## Crystals that contain indium: calculated minimum direct gaps

We calculated the minimum direct gaps of 12 crystals that contain indium with PBE in GPAW. The results are collected in the table. Before these calculations, all structures had been relaxed with PBEsol. The column with the mean atomic mass follows from the formula alone.

```
crystal	structure	mean atomic mass (u)	minimum direct gap (eV)
Ga2In4As3P3	Cm	76.4	0.2
InTlSe2	I4/mcm	119.3	0.4
Al5InSb2As4	Pmm2	66.1	0.7
In2Te3	P6_1	122.5	0.9
LaSc4InN6	C2/m	43.1	1.5
Sc2AlInN4	P2/m	36.0	1.5
YSc2In3N6	Cm	50.6	1.6
In2SiSnO7	Cm	44.4	2.0
Al2GaInO6	P-6m2	33.5	2.1
LaInO3	cubic perovskite	60.3	2.2
Al2InN3	P-3m1	35.1	3.0
Sc2Al3In3O12	R3	35.4	3.2
```

- The largest minimum direct gap belongs to Sc2Al3In3O12 (3.2 eV). The smallest belongs to Ga2In4As3P3 (0.2 eV).
- The mean atomic mass and the minimum direct gap tend to run in opposite directions: a higher mean atomic mass usually comes with a smaller minimum direct gap.
- LaInO3 and Sc2AlInN4 run against this tendency. The mean atomic mass is 60.3 u for LaInO3 and 36.0 u for Sc2AlInN4, but the minimum direct gap of LaInO3, 2.2 eV, is larger than that of Sc2AlInN4, 1.5 eV.
- Another case is In2Te3, whose mean atomic mass (122.5 u) is higher than that of Ga2In4As3P3 (76.4 u), while its minimum direct gap (0.9 eV) is larger than that of Ga2In4As3P3 (0.2 eV).
- A similar mean atomic mass does not imply a similar minimum direct gap: Sc2AlInN4 and Sc2Al3In3O12 have 36.0 u and 35.4 u in the first, but 1.5 eV and 3.2 eV in the second.
- A mean minimum direct gap of 2.4 eV is found for the 4 crystals that contain oxygen, against 1.2 eV for the remaining ones.